# Crystals of space group P6_3mc that contain tellurium compared by formation energy, density and lattice parameter a

Using UPET 0.3.1 at the PET-OMAD-S level, we computed the formation energy, density and lattice parameter a of 6 crystals of space group P6_3mc that contain tellurium. The table collects these results. No calculation is behind the mean atomic mass. The formula of each crystal determines it.

| crystal | mean atomic mass (u) | formation energy (eV/atom) | density (g/cm³) | a (Å) |
|---|---|---|---|---|
| HgCdTe2 | 142.1 | -0.254 | 6.8 | 4.601 |
| MgHgTe2 | 120.0 | -0.471 | 5.9 | 4.595 |
| ZnTe | 96.5 | -0.403 | 5.7 | 4.288 |
| HgZnTe2 | 130.3 | -0.249 | 6.9 | 4.447 |
| MgZnCdTe3 | 97.5 | -0.518 | 5.1 | 4.463 |
| HgPbTe2 | 165.7 | -0.108 | 6.9 | 4.585 |

Of the crystals in the table, HgPbTe2 has the highest formation energy, -0.108 eV/atom, and MgZnCdTe3 has the lowest, -0.518 eV/atom. Compare the formation energy with the density: where one is higher, the other is usually higher too. ZnTe and MgHgTe2 go against this. The formation energy is higher for ZnTe (-0.403 eV/atom) than for MgHgTe2 (-0.471 eV/atom), whereas the density of ZnTe, 5.7 g/cm³, is lower than that of MgHgTe2, 5.9 g/cm³.